## Mean nearest-neighbour distance and minimum direct gap computed for a set of films with (100) faces

What follows are 9 films with (100) faces with their mean nearest-neighbour distance and minimum direct gap. Every value comes from our own PBEsol calculations in VASP 6.6.1.

| crystal | crystal structure | film | mean nearest-neighbour distance (Å) | minimum direct gap (eV) |
|---|---|---|---|---|
| BAsO4(100) | I-4 | 9.0 Å | 1.511 | 3.115 |
| Al2GaP3(100) | Imm2 | 7.7 Å | 2.333 | 1.497 |
| Hg3Te2Se(100) | I-4m2 | 9.1 Å | 2.693 | 0.482 |
| Bi2Se2O(100) | P4/nmm | 8.1 Å | 2.469 | 0.878 |
| Zn2TeSe(100) | Pmn2_1 | 8.3 Å | 2.446 | 2.092 |
| Zn2GeSn2O8(100) | C2/m | 5.2 Å | 1.930 | 2.281 |
| MgCdSe2(100) | Pmn2_1 | 8.5 Å | 2.544 | 2.002 |
| Al4GaP5(100) | I-4 | 8.6 Å | 2.316 | 0.936 |
| Al2BAsP2(100) | Imm2 | 3.7 Å | 2.060 | 1.831 |

Where the minimum direct gap is larger, the mean nearest-neighbour distance is usually smaller. Take MgCdSe2(100) (minimum direct gap 2.002 eV, mean nearest-neighbour distance 2.544 Å) and Al4GaP5(100) (minimum direct gap 0.936 eV, mean nearest-neighbour distance 2.316 Å). The first has the larger minimum direct gap, but its mean nearest-neighbour distance is larger, which goes against the trend. The mean nearest-neighbour distance ranges from 1.511 Å for BAsO4(100) up to 2.693 Å for Hg3Te2Se(100).